**Volume per atom and density of crystals that contain molybdenum: Calculated Values**

Calculated with TPSS in VASP 6.6.1, the volume per atom and density of 9 crystals that contain molybdenum are collected in the table below.

```
crystal  structure  volume per atom (Å³)  density (g/cm³)
ZrMoN2        P312                  11.2            8.011
TaMo3        Pm-3n                  16.5           11.799
Al5Mo       P6_322                  15.3            4.188
NbMo     CsCl type                  16.8            9.346
W5Mo3N8       C2/m                  10.1           13.564
WMoSi4        Cmme                  13.4            8.125
W2MoS9        Cmmm                  28.0            3.716
Ta3Mo2        Fmmm                  16.9           14.400
WMo5C6        Amm2                  10.4            9.775
```

No clear link between the density and the volume per atom appears in these data. The relation is simple: density is mean atomic mass over volume per atom. Masses in u and volumes in Å³ give g/cm³ after multiplying by 1.6605. W2MoS9 has the largest volume per atom, 28.0 Å³, while W5Mo3N8 has the smallest, 10.1 Å³.